### Selected crystals of three elements: calculated density and volume per atom

Values of density and volume per atom are given for 10 crystals of three elements. They were obtained from PBEsol calculations run in GPAW. The mean atomic mass is not a calculated result. It follows from the chemical formula.

```
crystal   structure  density (g/cm³)  mean atomic mass (u)  volume per atom (Å³)
ZrTi3O8        C222             4.17                 30.23                  12.1
SrMoO4       I4_1/a             4.77                 41.26                  14.4
SnSeS        I4_1md             5.16                 76.58                  24.7
GaB2As3        P3m1             5.30                 52.68                  16.5
Si3PbC4       P-43m             5.90                 42.44                  12.0
Ga3InC3       P-6m2             5.96                 51.43                  14.3
Ga6Bi5Sb       Pmm2             7.04                132.08                  31.1
ZrMo7Si8       Pmmm             7.07                 61.72                  14.5
HfMo3N4      P4/mmm            10.53                 65.30                  10.3
NiPtGe2      P2_1/c            11.31                 99.76                  14.6
```

The table shows a broad positive relation between density and mean atomic mass: a higher density usually accompanies a higher mean atomic mass. An exception is Ga3InC3: its density is higher than that of SnSeS (5.96 g/cm³ against 5.16 g/cm³), yet its mean atomic mass is lower (51.43 u against 76.58 u). Volume per atom: 24.7 Å³ for SnSeS, 14.3 Å³ for Ga3InC3. The larger space taken by each atom accounts for the lower density of SnSeS, despite its heavier atoms. The density of Ga6Bi5Sb, 7.04 g/cm³, is close to that of ZrMo7Si8, 7.07 g/cm³. Their mean atomic mass differs markedly, 132.08 u against 61.72 u. The density ranges from 4.17 g/cm³ for ZrTi3O8 to 11.31 g/cm³ for NiPtGe2.